This table covers 12 crystals of space group P3m1. For each, it gives the density and volume per atom, calculated with PET-MAD-S 1.6 in UPET.

```
crystal     density (g/cm³)  volume per atom (Å³)
Ta2W2MoN5              14.3                10.387
TaNbVC3                 9.5                10.479
MgGeN2                  4.3                11.956
Y3Al3Ga2N8              4.6                13.407
Al3AsN2                 3.7                13.630
ScIn3N4                 6.0                15.294
AlGa3P2N2               4.3                15.586
Pt7Si2Ge2              14.3                16.569
LiAlS2                  2.1                19.790
CuAuSnSb                9.9                21.071
Zn2CdS3                 4.4                21.407
MgHgSe2                 5.7                28.076
```

No clear trend connects the density with the volume per atom in this set. Mean atomic mass in u, divided by volume per atom in Å³, and multiplied by 1.6605, gives the density in g/cm³. For the 6 crystals that contain nitrogen, the volume per atom averages 13.377 Å³. The remaining crystals average 19.565 Å³.